## Calculated minimum direct gaps of crystals of three elements

For 7 crystals of three elements, the minimum direct gaps were calculated with PBE+SOC, using SIESTA. The results are gathered in the table below. Before these calculations, the structures had been relaxed with another method, PBEsol. The mean atomic mass in the table is not a result of the calculations. It follows directly from the formula.

| crystal | structure | mean atomic mass (u) | minimum direct gap (eV) |
|---|---|---|---|
| CsKH2 | R-3m | 43.51 | 2.5 |
| In4SeS3 | Pm | 79.30 | 1.5 |
| RbAlO2 | Fd-3m | 36.11 | 3.5 |
| NaZnAs | P4/nmm | 54.43 | 0.4 |
| KAlO2 | Fd-3m | 24.52 | 3.0 |
| AlInP2 | R3m | 50.94 | 1.8 |
| AlInAs2 | R3m | 72.91 | 0.6 |

Among the crystals in the table, RbAlO2 has the largest minimum direct gap (3.5 eV), and NaZnAs has the smallest minimum direct gap (0.4 eV). Crystals with a larger minimum direct gap tend to have a lower mean atomic mass.

The tendency is not without exceptions. Compare In4SeS3 with NaZnAs: the minimum direct gap of In4SeS3, 1.5 eV, is larger than the 0.4 eV of NaZnAs, and yet the mean atomic mass of In4SeS3, 79.30 u, is higher than that of NaZnAs, 54.43 u. The 3 crystals that contain indium have a mean minimum direct gap of 1.3 eV, while the others average 2.4 eV.